This table gives minimum direct gap and electron affinity for 18 sheets that contain tin. They were computed in GPAW at the HSE06@PBE level. The crystal structures were relaxed beforehand with rev-vdW-DF2.

\begin{tabular}{lrrr}
\hline
crystal & form & minimum direct gap (eV) & electron affinity (eV) \\
\hline
PtSn3Se8 & 2 layers & 1.30 & 4.9 \\
SnAsSe3 & 2 layers & 1.05 & 4.6 \\
Sn2AsBr & 2 layers & 1.24 & 4.6 \\
PtSnP2Se6 & 2 layers & 1.39 & 4.4 \\
GeSnPCl & single layer & 1.84 & 4.3 \\
PtSnSe4 & single layer & 1.80 & 4.2 \\
SnSb2Te4 & parallel, Te over a deeper Te & 0.54 & 4.2 \\
SnPbBr4 & 2 layers & 3.22 & 4.0 \\
GeSnSe2 & 4 layers & 1.26 & 3.9 \\
SnPbO2 & 4 layers & 2.42 & 3.7 \\
GeSnO2 & single layer & 3.05 & 3.7 \\
SnSO4 & single layer & 5.61 & 3.4 \\
Sn2TeSe & single layer & 0.99 & 3.3 \\
GeSn3O4 & 2 layers & 2.00 & 3.1 \\
MgSnO2 & single layer & 3.08 & 3.0 \\
SnPb2O3 & single layer & 3.22 & 1.9 \\
BaSn2PbF8 & 2 layers & 5.12 & 1.7 \\
HfSnO3 & single layer & 5.08 & 1.4 \\
\hline
\end{tabular}

A larger electron affinity is, as a rule, accompanied by a smaller minimum direct gap. The tendency does not hold for GeSnPCl and Sn2TeSe. Although the electron affinity of GeSnPCl, 4.3 eV, is larger than that of Sn2TeSe, 3.3 eV, its minimum direct gap of 1.84 eV is larger than the 0.99 eV of Sn2TeSe. Averaged over the 6 crystals that contain selenium, the minimum direct gap is 1.30 eV. For the rest it is 3.04 eV.